Results for zirconium-doped crystals: substitution energy, change in volume per atom and distance to the site's neighbours

Runs with LDA in VASP give the substitution energy, change in volume per atom and distance to the site's neighbours of 9 zirconium-doped crystals shown below.

| crystal | crystal structure | defect | substitution energy (eV) | change in volume (%) | mean distance to neighbours (Å) |
|---|---|---|---|---|---|
| TiAl3Mo3 | R3 | Zr-doped, cell of 35 atoms | 0.56 | 1.167 | 2.8021 |
| YScN2 | P3m1 | Zr-doped, cell of 36 atoms | −0.87 | −1.036 | 2.2492 |
| HfC | rock salt | Zr-doped, cell of 32 atoms | 0.24 | 0.285 | 2.3047 |
| K2TaNbO6 | P4/mmm | Zr-doped, cell of 40 atoms | 1.12 | 1.718 | 2.0597 |
| SnPbBi2O6 | R3 | Zr-doped, cell of 40 atoms | −5.37 | −0.131 | 2.1205 |
| TiTaCo6 | P4/mmm | Zr-doped, cell of 32 atoms | 0.46 | 0.722 | 2.5504 |
| Nb | bcc | Zr-doped, cell of 32 atoms | 0.30 | 0.652 | 2.8707 |
| Al2O3 | C2/m | Zr-doped, cell of 30 atoms | 2.55 | 2.871 | 2.0256 |
| Hf2SiSnO8 | I-4m2 | Zr-doped, cell of 48 atoms | −4.98 | 0.196 | 1.9146 |

Sorted by distance to the site's neighbours, the crystals show no clear pattern in substitution energy. The distance to the site's neighbours is largest for Zr-doped Nb, at 2.8707 Å, and smallest for Zr-doped Hf2SiSnO8, at 1.9146 Å. Splitting the table gives a mean distance to the site's neighbours of 2.0301 Å for the 4 crystals that contain oxygen and 2.5554 Å for the rest.